**The density of states near the Fermi level, change in volume per atom and distance to the site's neighbours of point defects in crystals that contain gold**

We calculated the density of states near the Fermi level, change in volume per atom and distance to the site's neighbours of 10 point defects in crystals that contain gold using PBEsol as implemented in the unnamed plane-wave code. The table below collects the values.

| crystal | crystal structure | defect | DOS within 0.4 eV of the Fermi level (states/eV per atom) | change in volume (%) | mean distance to neighbours (Å) |
|---|---|---|---|---|---|
| Ca3Au3Sb2P | P-6 | 16.7% S | 0.158 | -0.861 | 2.94 |
| In3Au2Sn | R3m | As-doped, cell of 24 atoms | 0.350 | -1.197 | 2.81 |
| MgAu2Sn2Pb | R3m | Bi-doped, cell of 24 atoms | 0.380 | -0.109 | 3.23 |
| LiGaAu | half-Heusler | 6.25% Cu | 0.420 | 0.132 | 2.57 |
| Cu2AuPd6Sn3 | Pmmm | 12.5% Ga | 0.445 | 0.632 | 2.79 |
| In2AuSb3 | Imm2 | Si-doped, cell of 30 atoms | 0.458 | -1.523 | 2.61 |
| AuPt | WC type | Hg-doped, cell of 36 atoms | 0.554 | 0.303 | 2.84 |
| AgAu2Pt3 | C2 | 8.33% Li | 0.737 | -0.656 | 2.79 |
| LaAu | Cmcm | 8.33% Y, −0.5% biaxial strain in the (001) plane | 0.821 | -0.880 | 3.09 |
| In4Co7Au | P2/m | Al-doped, cell of 24 atoms | 1.155 | -1.845 | 2.70 |

Among these crystals, Al-doped In4Co7Au had the highest density of states near the Fermi level, at 1.155 states/eV per atom, and Ca3Au3Sb2P with 16.7% S the lowest, at 0.158 states/eV per atom. Knowing the change in volume per atom of a crystal here said little about its density of states near the Fermi level.